Here are 7 crystals with the rock-salt structure that contain nitrogen. The columns show lattice parameters a. These are calculated values. The method is PBE+D4, and the program is the unnamed code. The mean atomic mass is not a calculated result. It follows from the formula.

```
crystal  mean atomic mass (u)  a (Å)
VN                       32.5   4.08
TbN                      86.5   4.85
LuN                      94.5   4.72
ZrN                      52.6   4.57
PrN                      77.5   5.01
TaN                      97.5   4.39
LaN                      76.5   5.27
```

Compare the lattice parameter a with the mean atomic mass. No clear pattern appears. LaN has the largest lattice parameter a in the table, at 5.27 Å. VN has the smallest, at 4.08 Å.